## On the density of states near the Fermi level and lattice parameter c of crystals of space group Pmc2_1

The table that follows gives calculated values of density of states near the Fermi level and lattice parameter c for 11 crystals of space group Pmc2_1. All calculations were run in VASP with PBEsol.

| crystal | DOS within 0.2 eV of the Fermi level (states/eV per atom) | c (Å) |
|---|---|---|
| ZrTaSi2 | 0.42 | 6.6788 |
| ZrPtGe2 | 0.49 | 6.4659 |
| HfWSi2 | 0.60 | 6.2026 |
| Pt2SiSn | 0.25 | 5.8107 |
| PdPtSiSn | 0.24 | 5.7635 |
| GaCoCuSb | 0.34 | 5.6799 |
| CoPdSi2 | 0.28 | 5.3416 |
| CoPtSi2 | 0.23 | 5.2673 |
| CoNiSi2 | 0.33 | 5.2012 |
| FeNiB2 | 0.33 | 5.1791 |
| HfAl2Pt | 0.58 | 5.0501 |

No crystal in the table exceeds HfWSi2 in density of states near the Fermi level (0.60 states/eV per atom), and none falls below CoPtSi2 (0.23 states/eV per atom). No clear relation between lattice parameter c and density of states near the Fermi level emerges from this table. A clear trend appears in CoNiSi2 0.33 states/eV per atom, CoPdSi2 0.28 states/eV per atom, CoPtSi2 0.23 states/eV per atom: with each step down the group, the density of states near the Fermi level decreases.